# Point defects in crystals that contain phosphorus: maximum atomic spin moment and maximum gap near the Fermi level

The table lists the maximum atomic spin moment and maximum gap near the Fermi level of 10 point defects in crystals that contain phosphorus, calculated with HSEsol in VASP. The geometries used here were relaxed with r2SCAN beforehand.

```
crystal      crystal structure                                      defect  max. spin moment of an atom (μB)  max. gap near the Fermi level (eV)
Sr3BPO3               P6_3/mmc                                     12.5% S                              0.01                                 2.3
Al3AsP2                   P3m1                  Te-doped, cell of 54 atoms                              0.02                                 1.7
Al4SbAs2P                  I-4  As vacancy (site 2 of 2), cell of 31 atoms                              0.04                                 0.6
Al2In3As3P2                R3m  As vacancy (site 2 of 3), cell of 29 atoms                              0.07                                 0.4
Al4As3P                   Amm2            P interstitial, cell of 65 atoms                              0.13                                 0.9
AlP                   wurtzite                  Si-doped, cell of 36 atoms                              0.15                                 2.0
ZrTiP2Cl2                    –           Ga-doped, sheet, cell of 36 atoms                              0.16                                 1.3
Al4Ga3AsP6                 R3m  Al vacancy (site 4 of 4), cell of 41 atoms                              0.31                                 0.8
NiP2O6                    C2/c  Ni vacancy (site 2 of 2), cell of 35 atoms                              1.94                                 2.1
MnAgPO4                    P-1                  Si-doped, cell of 28 atoms                              4.54                                 2.1
```

Across these crystals, maximum gap near the Fermi level and maximum atomic spin moment do not follow each other in any clear way. The maximum gap near the Fermi level averages 0.9 eV among the 5 crystals that contain arsenic and 2.0 eV among the rest.